Quantum ESPRESSO was used to calculate the maximum atomic spin moment and degree of spin polarisation near the Fermi level of 9 crystals of space group I4/mmm with PBEsol, and the results were entered in the table. Structural relaxation had been carried out earlier with a different method, PBE. The column of mean atomic masses was obtained from the formulas, not from the calculations.

```
crystal  mean atomic mass (u)  max. spin moment of an atom (μB)  degree of spin polarisation (%)
MnPd3                   93.55                               4.0                             0.82
Zr2CrN3                 46.08                               2.4                             2.26
La2CrO4                 56.26                               2.1                            12.62
Zr2VN3                  45.90                               1.0                            33.74
La2CoO4                 57.25                               1.6                            59.85
KFe2As2                 60.13                               0.9                            65.77
Ni3Pd2                  77.78                               0.8                            72.31
Ni2Pt                  104.16                               0.8                            72.63
Ni5Au3                 110.55                               0.6                            76.64
```

A larger maximum atomic spin moment mostly went together with a lower degree of spin polarisation near the Fermi level. Compared with Zr2VN3, La2CoO4 had a larger maximum atomic spin moment, 1.6 μB against 1.0 μB, but a higher degree of spin polarisation near the Fermi level, 59.85 % against 33.74 %, contrary to the tendency. Ni5Au3 showed the highest degree of spin polarisation near the Fermi level in the table (76.64 %), while the lowest degree of spin polarisation near the Fermi level, 0.82 %, was found for MnPd3.